Crystals of space group P6_3/m that contain phosphorus: calculated lattice parameter a, density and band gap

We calculated the lattice parameter a, density and band gap of 6 crystals of space group P6_3/m that contain phosphorus with PBE in the unnamed code. The results are collected in the table below.

| crystal | a (Å) | density (g/cm³) | band gap (eV) |
|---|---|---|---|
| Sc2P3H3O9 | 8.54 | 2.2 | 4.7 |
| Ge3P4 | 10.05 | 3.4 | 0.0 |
| Sn3P4 | 10.88 | 3.8 | 0.0 |
| Al2P3H3O9 | 8.04 | 2.4 | 6.3 |
| Ga2P3H3O9 | 8.12 | 3.0 | 5.2 |
| Fe2P3H3O9 | 8.27 | 2.6 | 0.9 |

The table shows a tendency for the band gap to decrease as the lattice parameter a increases. Some crystals do not fit this tendency. Sc2P3H3O9 and Fe2P3H3O9 do not follow this tendency. Sc2P3H3O9 has the larger lattice parameter a (8.54 Å against 8.27 Å), but its band gap is larger (4.7 eV against 0.9 eV). Among these crystals, the lattice parameter a ranges from 8.04 Å for Al2P3H3O9 to 10.88 Å for Sn3P4. Calculations of this kind do not show whether all of these crystals can be made. Some of them exist only on paper.